**Calculated effective electron mass and in-plane Young's modulus of single layers**

Listed are 12 single layers with their effective electron mass and in-plane Young's modulus, as calculated by PBEsol in GPAW 26.7.0.

```
crystal    electron mass (mₑ)  in-plane Young's modulus (N/m)
HfO2                     1.40                           162.6
MoTe2                    0.56                            87.8
ZrSe2                    0.33                            64.7
PtSe2                    0.28                            67.8
Bi2S3                    0.26                            69.1
InSbTeSe2                0.25                            55.8
Ga2SeS                   0.21                            75.8
SnS                      0.17                            33.8
In2TeSe                  0.17                            46.7
Bi2Se3                   0.14                            62.0
PbSe                     0.11                            53.3
BiSbTeSe2                0.10                            58.0
```

The largest effective electron mass in the table is found for HfO2 (1.40 mₑ), the smallest for BiSbTeSe2 (0.10 mₑ). A higher in-plane Young's modulus mostly goes with a larger effective electron mass. One departure from this is found for BiSbTeSe2 compared with SnS. The in-plane Young's modulus is higher for BiSbTeSe2 (58.0 N/m against 33.8 N/m), but the effective electron mass is smaller (0.10 mₑ against 0.17 mₑ). The 8 crystals that contain selenium have a mean effective electron mass of 0.20 mₑ, the others one of 0.60 mₑ.